### Calculated density of states near the Fermi level and Fermi velocity of crystals with the Heusler structure

The table lists the density of states near the Fermi level and Fermi velocity of 6 crystals with the Heusler structure, all calculated with r2SCAN in the unnamed plane-wave code.

| crystal | DOS within 0.2 eV of the Fermi level (states/eV per atom) | mean Fermi velocity (×10⁵ m/s) |
|---|---|---|
| NaSrIn2 | 0.45 | 9.02 |
| LiNi2Sn | 0.60 | 5.47 |
| MnNi2Ge | 0.54 | 5.06 |
| Ac2ZnPb | 0.85 | 4.06 |
| Al2NiW | 0.77 | 3.99 |
| VAlNi2 | 0.83 | 2.57 |

Of all entries, NaSrIn2 shows the highest Fermi velocity and VAlNi2 the lowest Fermi velocity. In general, the Fermi velocity is lower where the density of states near the Fermi level is higher, though not in every case. Compare LiNi2Sn with MnNi2Ge: a higher density of states near the Fermi level for LiNi2Sn (0.60 states/eV per atom against 0.54 states/eV per atom) comes with a higher Fermi velocity (5.47 ×10⁵ m/s against 5.06 ×10⁵ m/s).